**Crystals of three elements: formation energy, volume per atom and density of states near the Fermi level**

For 16 crystals of three elements, the formation energy, volume per atom and density of states near the Fermi level were calculated with rev-vdW-DF2 using CP2K, and the results are given below.

```
crystal,formation energy (eV/atom),volume per atom (Å³),DOS within 0.2 eV of the Fermi level (states/eV per atom)
Hf4NbN5 (R-3m),-1.9070,11.368,0.302
HfTaSe4 (P2/m),-1.0977,23.363,0.362
ZrWS2 (Pmm2),-0.9262,16.004,0.538
ReSeS (P6_3mc),-0.2536,18.738,0.764
ZrHfN2 (I4_1/amd),-2.0771,11.720,0.293
GaPt2Bi (Pmmn),-0.3206,20.477,0.435
TaPtSe4 (P2/m),-0.4775,22.950,0.549
Pd2SiSn (Pmn2_1),-0.4009,17.708,0.269
Si3Ge4C3 (R3m),0.8880,16.480,0.234
TaPtSe4 (C2/m),-0.4795,22.888,0.547
La2BiN (P4/nmm),-1.3134,28.081,0.150
ZrSiC2 (Pmm2),0.3655,12.636,0.405
RuWSi (half-Heusler),-0.1103,16.374,0.132
NbBrN (P3m1),-0.8406,17.933,1.149
AuBiSe2 (P3m1),0.0270,29.923,0.273
TiSnS4 (P-6m2),-0.7264,20.739,0.550
```

- The highest density of states near the Fermi level in the table is found for NbBrN (1.149 states/eV per atom), the lowest for RuWSi (0.132 states/eV per atom).
- The density of states near the Fermi level and the formation energy appear to be unrelated for the crystals listed here.
- A mean density of states near the Fermi level of 0.260 states/eV per atom is obtained for the 4 crystals that contain silicon, compared with 0.493 states/eV per atom for the others.